The table lists the Poisson's ratio, mean nearest-neighbour distance and transverse speed of sound of 11 crystals that contain oxygen, calculated with MACE-MPA-0+D3(BJ) in MACE 0.3.16. The mean atomic mass is given by the composition and needs no calculation.

| crystal | structure | Poisson's ratio | mean nearest-neighbour distance (Å) | mean atomic mass (u) | transverse speed of sound (km/s) |
|---|---|---|---|---|---|
| TiSi3O8 | P2/m | 0.22 | 1.7984 | 22 | 6.6 |
| ZrSi3O8 | P2/m | 0.25 | 1.8146 | 25 | 5.9 |
| Mg3ZnSiGeO8 | P3m1 | 0.33 | 1.8141 | 26 | 3.3 |
| SnSiO4 | C222_1 | 0.01 | 1.6935 | 35 | 1.9 |
| NaLiTaNbO6 | R3 | 0.25 | 1.9761 | 40 | 3.4 |
| La2ScAlO6 | R-3 | 0.31 | 2.0289 | 45 | 3.6 |
| Zn2GaIn3O8 | R-3m | 0.32 | 2.0538 | 48 | 3.1 |
| HfGeO4 | Pc | 0.31 | 1.8697 | 53 | 3.2 |
| CsRbAs2O4 | Pmc2_1 | 0.32 | 2.0687 | 54 | 1.4 |
| LuYO3 | P2_1/m | 0.35 | 2.2160 | 62 | 2.6 |
| Lu3GaO6 | R3 | 0.31 | 2.0776 | 69 | 2.7 |

Most crystals with a higher mean atomic mass show a lower transverse speed of sound. HfGeO4 has a higher mean atomic mass than SnSiO4, 53 u against 35 u. Its transverse speed of sound is nevertheless higher, 3.2 km/s against 1.9 km/s. The 4 crystals that contain silicon have a mean transverse speed of sound of 4.4 km/s. The others have a mean transverse speed of sound of 2.9 km/s.